### Crystals of space group P-3m1: shear modulus, elastic constant C12 and elastic constant C33

The data cover 10 crystals of space group P-3m1. For each one the table gives the shear modulus, elastic constant C12 and elastic constant C33. We calculated them with MACE-MPA-0, using MACE.

```
crystal       shear modulus (GPa)  C12 (GPa)  C33 (GPa)
Ta2NbSiC2                   63.70        121     222.74
GaInCu2O4                   43.82         84     336.90
VMnAs2                      51.05         13     200.74
CsKI2                        5.28          6      21.50
TaVC2                      165.63        188     611.54
Ni4Ag2Au3Sn3                16.88        105     116.76
Al8InPb3                     5.83         41      52.44
Ba3Zr2HfO9                  89.06         91     259.68
Sr3SO2                      38.55         42     116.40
Ta2Co3Si4                   61.53        135     301.04
```

TaVC2 has the highest shear modulus in the table, 165.63 GPa. CsKI2 has the lowest shear modulus, 5.28 GPa. Sorting by shear modulus roughly sorts by elastic constant C33 too. Crystals with a higher shear modulus mostly have a higher elastic constant C33. Ta2NbSiC2 is an exception. Its shear modulus is higher than that of GaInCu2O4 (63.70 GPa against 43.82 GPa). Yet its elastic constant C33 is lower: 222.74 GPa against 336.90 GPa. The calculations cannot tell whether each crystal can be made. Some of them are known only from calculations.